For 9 crystals that contain hafnium, the volume per atom and density below were calculated with MACE-MPA-0 using MACE.

| crystal | structure | volume per atom (Å³) | density (g/cm³) |
|---|---|---|---|
| Hf2Ta3WC6 | Cm | 11.44 | 14.0 |
| Hf4CN3 | I4/mmm | 11.77 | 13.5 |
| ZrHf3O8 | P-1 | 11.90 | 8.8 |
| HfTi2CN2 | Immm | 10.48 | 8.3 |
| HfAl2SnO6 | P4/mmm | 10.36 | 7.2 |
| KScHf2O6 | I-42m | 12.90 | 6.9 |
| HfVSi4 | Amm2 | 14.61 | 6.5 |
| ZrHfGe2O6 | Pmm2 | 14.43 | 5.9 |
| ZrHfTi2Si8 | Cm | 15.36 | 5.3 |

- Hf2Ta3WC6 has the highest density in the table (14.0 g/cm³), ZrHfTi2Si8 the lowest density (5.3 g/cm³).
- Where the density is higher, the volume per atom is mostly smaller.
- The tendency fails for Hf4CN3 compared with HfAl2SnO6: density 13.5 g/cm³ against 7.2 g/cm³, yet volume per atom 11.77 Å³ against 10.36 Å³, so its volume per atom is larger despite its higher density.
- The higher density of Hf4CN3 follows from its mean atomic mass, 96 u against 45 u for HfAl2SnO6, which outweighs its larger volume per atom.
- Averaged over the 3 crystals that contain carbon, the density is 11.9 g/cm³. Over the others it is 6.8 g/cm³.

Calculations of this kind do not show whether all of these crystals can be made. Some exist only on paper.